A table of elastic constant C33, elastic constant C12, volume per atom and longitudinal speed of sound for crystals of space group P-6m2 that contain sulfur

The table gives calculated elastic constant C33, elastic constant C12, volume per atom and longitudinal speed of sound for 6 crystals of space group P-6m2 that contain sulfur. The calculations were done in the unnamed code at the PBEsol level.

| crystal | C33 (GPa) | C12 (GPa) | volume per atom (Å³) | longitudinal speed of sound (km/s) |
|---|---|---|---|---|
| Co2SeS | 256.2 | 128.77 | 12.91 | 5.41 |
| Nb4SeS3 | 366.8 | 117.39 | 15.74 | 6.63 |
| Nb4Se3S | 305.9 | 101.26 | 16.89 | 5.98 |
| La2HS2F | 120.0 | 78.10 | 18.18 | 5.39 |
| La2HSeSF | 119.0 | 71.06 | 18.94 | 5.08 |
| AlGaIn2S6 | 152.2 | 83.00 | 20.66 | 5.43 |

Of all the crystals in the table, Co2SeS has the highest elastic constant C12 (128.77 GPa) and La2HSeSF the lowest (71.06 GPa). In general, the elastic constant C12 goes down as the volume per atom goes up, although not in every case. AlGaIn2S6 and La2HS2F depart from this pattern. The volume per atom is larger for AlGaIn2S6 (20.66 Å³) than for La2HS2F (18.18 Å³), yet the elastic constant C12 of AlGaIn2S6, at 83.00 GPa, is higher than the 78.10 GPa found for La2HS2F.